## Films with (11-20) faces: band gap and ionisation energy

This table lists band gap and ionisation energy for 10 films with (11-20) faces, all calculated with vdW-DF-cx in VASP 6.6.1. The structures themselves were relaxed beforehand with r2SCAN.

| crystal | crystal structure | film | band gap (eV) | ionisation energy (eV) |
|---|---|---|---|---|
| LiNbO3(11-20) | R3c | 10.3 Å | 3.1 | 7.04 |
| AlBSbN(11-20) | P3m1 | 3.4 Å | 1.7 | 4.94 |
| Cd2SeS(11-20) | P3m1 | 8.4 Å | 1.7 | 6.04 |
| InP(11-20) | wurtzite | 10.4 Å | 1.2 | 5.37 |
| ZnHgTeSe(11-20) | P3m1 | 8.6 Å | 1.1 | 5.52 |
| SrBi2O6(11-20) | P-31m | 11.1 Å | 0.9 | 7.00 |
| SnPb2Se3(11-20) | P-3m1 | 8.6 Å | 0.8 | 4.49 |
| Al3Ga2Sb5(11-20) | R3m | 8.7 Å | 0.7 | 4.83 |
| LiBC(11-20) | P6_3/mmc | 4.1 Å | 0.3 | 3.99 |
| InBiTe2(11-20) | R-3m | 9.0 Å | 0.3 | 4.27 |

In most cases, a crystal with a larger band gap also has a higher ionisation energy. AlBSbN(11-20) and SrBi2O6(11-20) don't follow the trend. The band gap of AlBSbN(11-20) is 1.7 eV, that of SrBi2O6(11-20) 0.9 eV, yet AlBSbN(11-20) has the lower ionisation energy: 4.94 eV against 7.00 eV.